**Crystals of space group R3 compared by minimum direct gap, effective electron mass and effective hole mass**

This table holds minimum direct gap, effective electron mass and effective hole mass for 6 crystals of space group R3. The values come from rev-vdW-DF2 calculations in CP2K 2026.2. Geometries were relaxed with PBE in a preceding step. Unlike the other columns, the mean atomic mass follows directly from the formula.

| crystal | minimum direct gap (eV) | mean atomic mass (u) | electron mass (mₑ) | hole mass (mₑ) |
|---|---|---|---|---|
| Ga5InN6 | 1.103 | 46 | 0.11 | 0.329 |
| TiAg2WS6 | 0.638 | 64 | 0.60 | 0.877 |
| ZrSi5C6 | 1.906 | 25 | 0.48 | 1.102 |
| HfSi5C6 | 2.121 | 33 | 0.45 | 1.111 |
| KLiTa2O6 | 2.636 | 50 | 0.64 | 1.546 |
| TiSi5C6 | 2.130 | 22 | 0.68 | 1.573 |

As a rule, a larger effective hole mass goes with a larger minimum direct gap in this table. Compare TiAg2WS6 and Ga5InN6: the effective hole mass is 0.877 mₑ against 0.329 mₑ, the minimum direct gap 0.638 eV against 1.103 eV, so TiAg2WS6 combines a larger effective hole mass with a minimum direct gap that is smaller. The minimum direct gap shows no steady direction in the series TiSi5C6 2.130 eV, ZrSi5C6 1.906 eV, HfSi5C6 2.121 eV, where one element moves down a group.